The 9 films with (10-10) faces in this table are compared by mean nearest-neighbour distance, work function and surface energy. The calculations used PBE and were run in Quantum ESPRESSO 7.5.

| crystal | crystal structure | film | mean nearest-neighbour distance (Å) | work function (eV) | surface energy (J/m²) |
|---|---|---|---|---|---|
| ZrTa2C3(10-10) | P-3m1 | 5.6 Å | 2.0440 | 4.503 | 3.6 |
| RhBi(10-10) | NiAs type | 7.2 Å | 2.7188 | 4.201 | 0.8 |
| TiAl(10-10) | P-3m1 | 7.7 Å | 2.7504 | 3.957 | 1.5 |
| HfMoP(10-10) | P-62m | 18.0 Å | 2.5667 | 3.894 | 2.2 |
| GaSe(10-10) | NiAs type | 13.3 Å | 2.7107 | 4.823 | 0.3 |
| Ti3CN2(10-10) | P-3m1 | 5.2 Å | 1.9345 | 3.821 | 3.0 |
| ZrHf(10-10) | R-3m | 6.4 Å | 3.0050 | 3.679 | 1.6 |
| Sc2Pb(10-10) | P6_3/mmc | 17.8 Å | 3.0077 | 3.518 | 1.0 |
| YAl2N3(10-10) | P-3m1 | 5.4 Å | 1.8884 | 4.314 | 2.6 |

In most of the table, where the surface energy is higher, the mean nearest-neighbour distance is smaller. Compare ZrHf(10-10) (surface energy 1.6 J/m², mean nearest-neighbour distance 3.0050 Å) with GaSe(10-10) (surface energy 0.3 J/m², mean nearest-neighbour distance 2.7107 Å). The surface energy is higher for ZrHf(10-10), but the mean nearest-neighbour distance is larger, contrary to the tendency. No crystal in the table exceeds the mean nearest-neighbour distance of Sc2Pb(10-10), which is 3.0077 Å, and none falls below that of YAl2N3(10-10), which is 1.8884 Å.